Crystals of space group P4/nmm: elastic constant C11, bulk modulus and elastic constant C33

The table lists the elastic constant C11, bulk modulus and elastic constant C33 of 7 crystals of space group P4/nmm, calculated with PBEsol in the unnamed plane-wave code.

| crystal | C11 (GPa) | bulk modulus (GPa) | C33 (GPa) |
|---|---|---|---|
| NaZnGe | 61.91 | 37.63 | 52 |
| ScHfAl | 100.39 | 78.05 | 163 |
| ThSbTe | 112.40 | 78.28 | 124 |
| ThSbS | 145.36 | 93.76 | 179 |
| ThSbSe | 128.65 | 87.69 | 155 |
| NaZnP | 114.37 | 48.40 | 78 |
| La2SbTe3 | 102.34 | 60.71 | 96 |

Crystals with a higher bulk modulus tend to have a higher elastic constant C33. ThSbTe deviates from this trend: its bulk modulus (78.28 GPa) exceeds that of ScHfAl (78.05 GPa), yet its elastic constant C33 (124 GPa) is lower than that of ScHfAl (163 GPa). The bulk modulus decreases steadily in the series ThSbS 93.76 GPa, ThSbSe 87.69 GPa, ThSbTe 78.28 GPa.